We start with 12 sheets that contain selenium. Their band gap and layer spacing were calculated with PBE+D3(BJ) in GPAW, and the table shows the results.

```
crystal                              form  band gap (eV)  layer spacing (Å)
Ga5InSe6                         2 layers           1.36               8.03
GeSnSe2S2                        2 layers           0.22               5.87
InSe        turned 180°, Se over a hollow           1.03               8.25
VTeSe          parallel, Se over a hollow           0.00               6.42
W4Te7Se                          2 layers           0.00              13.57
HfSn2Se2S4                       2 layers           0.51               5.96
TiSeS                 parallel, S over Se           0.00               6.34
HfSn3Se8                         2 layers           0.28               6.07
Ta2Nb2Se7S                       2 layers           0.00               6.32
BiSbSe3           turned 180°, Se over Bi           0.42               9.61
SiSeS                            3 layers           0.18               5.89
ZrSeS                 parallel, S over Se           0.47               6.46
```

We looked for a connection between layer spacing and band gap in these data but found none that is clear.